We calculated the density of states near the Fermi level, mean nearest-neighbour distance and Fermi velocity of 11 crystals that contain tantalum with revPBE in GPAW, and the table collects the results.

| crystal | structure | DOS within 0.2 eV of the Fermi level (states/eV per atom) | mean nearest-neighbour distance (Å) | mean Fermi velocity (×10⁵ m/s) |
|---|---|---|---|---|
| TiTaCN | P3m1 | 0.28 | 2.182 | 4.073 |
| TaC | zinc blende | 0.37 | 2.101 | 6.824 |
| TaVN | P3m1 | 0.51 | 2.087 | 4.445 |
| TaMoN | P3m1 | 0.66 | 2.151 | 5.251 |
| TaNiSi | half-Heusler | 0.76 | 2.466 | 3.690 |
| TaCu | R-3m | 0.77 | 2.815 | 5.257 |
| TaGe | zinc blende | 0.86 | 2.550 | 3.611 |
| TaNi3 | Fm-3m | 1.16 | 2.551 | 2.545 |
| TiTaCu2 | Heusler | 1.19 | 2.699 | 1.965 |
| TiTaMo2 | Heusler | 1.26 | 2.782 | 4.744 |
| TaNb3 | Fm-3m | 1.51 | 2.878 | 5.146 |

Among these crystals, TaVN has the smallest mean nearest-neighbour distance, 2.087 Å, while that of TaNb3 is largest, 2.878 Å. A larger mean nearest-neighbour distance tends to go with a higher density of states near the Fermi level in this table. For TiTaCN and TaVN, the mean nearest-neighbour distance is 2.182 Å and 2.087 Å, and the density of states near the Fermi level is 0.28 states/eV per atom and 0.51 states/eV per atom. Here the crystal with the larger mean nearest-neighbour distance has the lower density of states near the Fermi level, against the tendency.